**Mean nearest-neighbour distance and band gap across crystals of space group R3 that contain oxygen**

For 9 crystals of space group R3 that contain oxygen, we calculated the mean nearest-neighbour distance and band gap with PBEsol in VASP 6.6.1, and the results are gathered in the table below. Band gaps calculated with PBEsol are usually smaller than measured ones.

| crystal | mean nearest-neighbour distance (Å) | band gap (eV) |
|---|---|---|
| BaSrScNbO6 | 2.13 | 2.92 |
| TiAlBi2O6 | 2.01 | 0.00 |
| YAl2InO6 | 1.98 | 3.37 |
| Na2TiWO6 | 1.97 | 2.06 |
| Cd2WGeO6 | 1.97 | 1.49 |
| NaLiIr2O6 | 1.97 | 0.00 |
| Na2TiMoO6 | 1.94 | 1.96 |
| Li7ZrO6 | 1.93 | 0.00 |
| Sc3Al4GaO12 | 1.91 | 4.59 |

For this set of crystals, the band gap and the mean nearest-neighbour distance vary without any clear link between them. The mean nearest-neighbour distance ranges from 1.91 Å for Sc3Al4GaO12 up to 2.13 Å for BaSrScNbO6.